**Computed electron affinity, ionisation energy and band gap for a set of films with (11-20) faces**

The following table gives calculated values for the electron affinity, ionisation energy and band gap of 10 films with (11-20) faces. The calculations were carried out in VASP 6.6.1 with HSEsol. All structures had been relaxed beforehand, using PBE.

```
crystal            crystal structure             film  electron affinity (eV)  ionisation energy (eV)  band gap (eV)
CaGa2P2(11-20)              P6_3/mmc            7.7 Å                   3.414                     4.0          0.569
SnPb2SeS2(11-20)                P3m1            6.4 Å                   3.833                     4.7          0.895
ZnSnAs2(11-20)                  P3m1            8.4 Å                   4.394                     5.4          1.013
B2PN(11-20)                      R3m            8.7 Å                   4.212                     5.3          1.120
GeSn2Te2Se(11-20)               P3m1            4.3 Å                   3.837                     5.2          1.365
AlGaSbAs(11-20)                 P3m1            8.5 Å                   3.786                     5.5          1.733
Si5Ge(11-20)                    P3m1  5.9 Å, H-capped                   3.171                     5.3          2.100
ZnCdTe2(11-20)                  P3m1            9.0 Å                   3.536                     6.0          2.452
HgZnTe2(11-20)                  P3m1            4.5 Å                   3.329                     6.0          2.717
CsNaF2(11-20)                   R-3m            9.5 Å                   0.910                     6.9          5.998
```

The table suggests a connection between ionisation energy and band gap. Crystals with a higher ionisation energy usually show a larger band gap as well. The trend does not hold for ZnSnAs2(11-20) and GeSn2Te2Se(11-20). Although the ionisation energy of ZnSnAs2(11-20) is higher (5.4 eV compared with 5.2 eV), its band gap of 1.013 eV is smaller than the 1.365 eV of GeSn2Te2Se(11-20).